**Calculated substitution energy and change in volume per atom of arsenic-doped crystals that contain selenium**

For 13 arsenic-doped crystals that contain selenium, the substitution energy and change in volume per atom given below were calculated with PBE using VASP.

| crystal | crystal structure | defect | substitution energy (eV) | change in volume (%) |
|---|---|---|---|---|
| ZnHgTeSe | Pmm2 | As-doped, cell of 32 atoms | 0.95 | -1.647 |
| TlAgSe | Pnma | As-doped, cell of 24 atoms | 1.32 | -0.301 |
| Pb6Te5Se | C2/m | As-doped, cell of 24 atoms | 1.27 | -2.379 |
| Zn3Se2S | P3m1 | As-doped, cell of 24 atoms | 1.88 | -0.229 |
| Cd4Hg2Se5S | P3m1 | As-doped, cell of 36 atoms | 1.96 | -0.215 |
| ZnSe | wurtzite | As-doped, +2% biaxial strain in the (0001) plane, cell of 36 atoms | 2.00 | 0.050 |
| MgZn2SeS2 | P3m1 | As-doped, +1.5% biaxial strain in the (0001) plane, cell of 24 atoms | 1.99 | 0.620 |
| MgPbSeS | R3m | As-doped, cell of 28 atoms | 1.86 | 0.275 |
| Cd2TeSe | P3m1 | As-doped, cell of 36 atoms | 1.37 | -1.380 |
| FeSe2 | Pnnm | As-doped, cell of 24 atoms | 0.36 | -0.031 |
| Zn5HgSe3S3 | P3m1 | As-doped, cell of 36 atoms | 1.48 | 0.580 |
| Zn5Te3Se2 | I-4m2 | As-doped, cell of 30 atoms | 1.29 | -1.604 |
| Pb2SeS | R-3m | As-doped, cell of 28 atoms | 1.43 | -1.194 |

Substitution energy and change in volume per atom tend to rise together, a higher substitution energy mostly going with a larger change in volume per atom. As-doped Cd2TeSe departs from this: its substitution energy is higher than that of As-doped FeSe2 (1.37 eV against 0.36 eV), yet its change in volume per atom is smaller (-1.380 % against -0.031 %). As-doped ZnSe has the highest substitution energy in the table, at 2.00 eV, and As-doped FeSe2 the lowest, at 0.36 eV. Crystals that contain sulfur, 6 in number, average a substitution energy of 1.77 eV, the others 1.22 eV. The energies refer to neutral defects and to the exchange of atoms with the pure elements.